The formation energy, lattice parameter a and density shown in the table for 7 crystals of space group P3_221 are not measured but computed, using SevenNet-l3i5+D3(BJ) as implemented in SevenNet 0.13.0.

```
crystal	formation energy (eV/atom)	a (Å)	density (g/cm³)
AlBiO4	-1.5027	5.027	5.7
SnO2	-1.3734	5.203	5.1
GeO2	-1.6521	5.005	4.2
AlSbO4	-1.9020	5.113	4.0
AlAsO4	-1.9883	5.013	3.4
AlNO4	-1.0537	4.530	2.8
SiO2	-2.8229	4.918	2.6
```

On the whole, the density and the lattice parameter a rise together: where the density is higher, the lattice parameter a is mostly larger too, with some exceptions. A counterexample is provided by AlBiO4, whose density of 5.7 g/cm³ is higher than the 5.1 g/cm³ of SnO2, while its lattice parameter a (5.027 Å) is nevertheless smaller than the 5.203 Å of SnO2. Going down a group for one element while keeping the rest fixed, as in SiO2 2.6 g/cm³, GeO2 4.2 g/cm³, SnO2 5.1 g/cm³, the density increases steadily. AlBiO4 stands out with a density of 5.7 g/cm³, the highest in the table, while the density of SiO2, at 2.6 g/cm³, is the lowest.